The following table brings together 8 films with (0001) faces, with surface energy, work function and density of states near the Fermi level for each, as calculated with PBE in the program VASP.

\begin{tabular}{lrrrrr}
\hline
crystal & crystal structure & film & surface energy (J/m²) & work function (eV) & DOS within 0.2 eV of the Fermi level (states/eV per atom) \\
\hline
Li2AuP(0001) & P6\_3/mmc & 15.6 Å & 0.392 & 1.9 & 0.075 \\
Li3Al2(0001) & R-3m & 4.7 Å & 0.754 & 2.8 & 0.575 \\
In(0001) & R-3m & 22.7 Å & 0.289 & 3.8 & 0.511 \\
Zr(0001) & hcp & 10.2 Å & 1.610 & 4.2 & 1.589 \\
Cu(0001) & P6\_3/mmc & 14.7 Å & 1.278 & 4.8 & 0.336 \\
Co(0001) & P6\_3/mmc & 14.1 Å & 2.070 & 4.9 & 0.900 \\
Co3Mo(0001) & P6\_3/mmc & 8.2 Å & 2.615 & 5.0 & 1.111 \\
Ir(0001) & hcp & 6.7 Å & 2.188 & 5.7 & 1.643 \\
\hline
\end{tabular}

Of all the crystals listed, Ir(0001) has the highest density of states near the Fermi level, namely 1.643 states/eV per atom, and Li2AuP(0001) the lowest, namely 0.075 states/eV per atom. Broadly speaking, a higher surface energy goes hand in hand with a higher density of states near the Fermi level in this table. The trend does not always hold. Li2AuP(0001) has a higher surface energy than In(0001) (0.392 J/m² against 0.289 J/m²), yet its density of states near the Fermi level is lower: 0.075 states/eV per atom compared with 0.511 states/eV per atom.